The following table lists 14 crystals of space group P4/mmm together with their volume per atom, formation energy and Fermi velocity, values that were obtained from r2SCAN calculations carried out in the unnamed code. The mean atomic mass requires no calculation, since it is fixed by the chemical formula alone.

```
crystal	volume per atom (Å³)	mean atomic mass (u)	formation energy (eV/atom)	mean Fermi velocity (×10⁵ m/s)
TiNiSi2	12.529	40.7	-0.48	4.238
VCoSi2	11.469	41.5	-0.27	2.391
CaCuS2	19.870	41.9	-1.19	7.295
NbCoSi2	13.007	52.0	-0.19	2.807
ScInP2	20.037	55.4	-0.82	5.539
In2CoNi	15.203	86.8	0.02	6.128
Ti2PtRh	15.231	98.4	-0.84	3.540
ZnHgTeS	22.807	106.4	-0.11	7.893
CuPbSe2	23.214	107.2	-0.15	5.227
HgGeTeS	24.494	108.2	0.02	7.219
Y2ZnPt	21.883	109.6	-0.87	5.147
InAg	20.428	111.3	0.01	12.247
HgPbSeS	25.273	129.7	-0.33	7.373
InAu	20.724	155.9	-0.15	13.299
```

In most cases, a crystal whose Fermi velocity is higher than that of another also has the higher mean atomic mass of the two, though some pairs depart from this pattern. CaCuS2 runs against this tendency: its Fermi velocity of 7.295 ×10⁵ m/s is higher than that of Y2ZnPt (5.147 ×10⁵ m/s), yet its mean atomic mass, 41.9 u, is lower than the 109.6 u found for Y2ZnPt.